Using PBEsol in GPAW, we obtained the lattice parameter c, minimum direct gap and formation energy of 7 crystals of space group Cmmm that contain iodine. The table shows them.

| crystal | c (Å) | minimum direct gap (eV) | formation energy (eV/atom) |
|---|---|---|---|
| K6ICl5 | 6.400 | 4.5 | −1.917 |
| Ag6ICl5 | 5.587 | 2.2 | −0.388 |
| Li6ICl5 | 5.282 | 5.5 | −1.761 |
| TlBiI4 | 4.522 | 0.9 | −0.654 |
| Cs3I2Br | 4.431 | 3.9 | −1.775 |
| TlSbI4 | 4.419 | 0.6 | −0.576 |
| TlAsI4 | 4.213 | 0.5 | −0.463 |

A trend links the two properties. When the minimum direct gap is larger, the lattice parameter c is usually larger as well. Compare Li6ICl5 with K6ICl5. The minimum direct gap of Li6ICl5 is larger, at 5.5 eV against 4.5 eV. But its lattice parameter c is smaller, at 5.282 Å against 6.400 Å.